Values: outward shift of the neighbours, gap between filled and empty levels and maximum atomic spin moment of 7 point defects in crystals that contain oxygen, obtained from r2SCAN+D4 calculations run in the unnamed code.

```json
[
  {"crystal": "K2O", "crystal structure": "antifluorite", "defect": "K vacancy, cell of 47 atoms", "mean outward shift of neighbours (Å)": 0.229, "gap between filled and empty levels (eV)": 0.000, "max. spin moment of an atom (μB)": 0.1},
  {"crystal": "LiHO", "crystal structure": "P4/nmm", "defect": "Li vacancy, cell of 47 atoms", "mean outward shift of neighbours (Å)": 0.158, "gap between filled and empty levels (eV)": 0.000, "max. spin moment of an atom (μB)": 0.1},
  {"crystal": "Na2SO4", "crystal structure": "Fddd", "defect": "Na vacancy, cell of 41 atoms", "mean outward shift of neighbours (Å)": 0.163, "gap between filled and empty levels (eV)": 0.000, "max. spin moment of an atom (μB)": 0.1},
  {"crystal": "AlGaO3", "crystal structure": "R3c", "defect": "Al vacancy, cell of 39 atoms", "mean outward shift of neighbours (Å)": 0.165, "gap between filled and empty levels (eV)": 0.130, "max. spin moment of an atom (μB)": 0.5},
  {"crystal": "MgIn2O4", "crystal structure": "spinel", "defect": "Mg vacancy, cell of 27 atoms", "mean outward shift of neighbours (Å)": 0.175, "gap between filled and empty levels (eV)": 0.271, "max. spin moment of an atom (μB)": 0.5},
  {"crystal": "ThSiO4", "crystal structure": "I4_1/amd", "defect": "Th vacancy, cell of 35 atoms", "mean outward shift of neighbours (Å)": 0.092, "gap between filled and empty levels (eV)": 0.289, "max. spin moment of an atom (μB)": 0.4},
  {"crystal": "AgCNO", "crystal structure": "Cmcm", "defect": "C vacancy, cell of 31 atoms", "mean outward shift of neighbours (Å)": -1.367, "gap between filled and empty levels (eV)": 0.907, "max. spin moment of an atom (μB)": 0.5}
]
```

Where the gap between filled and empty levels is larger, the maximum atomic spin moment tends to be larger too. The Th vacancy in ThSiO4 goes against this: its gap between filled and empty levels is larger than that of the Al vacancy in AlGaO3 (0.289 eV against 0.130 eV), yet its maximum atomic spin moment is smaller (0.4 μB against 0.5 μB).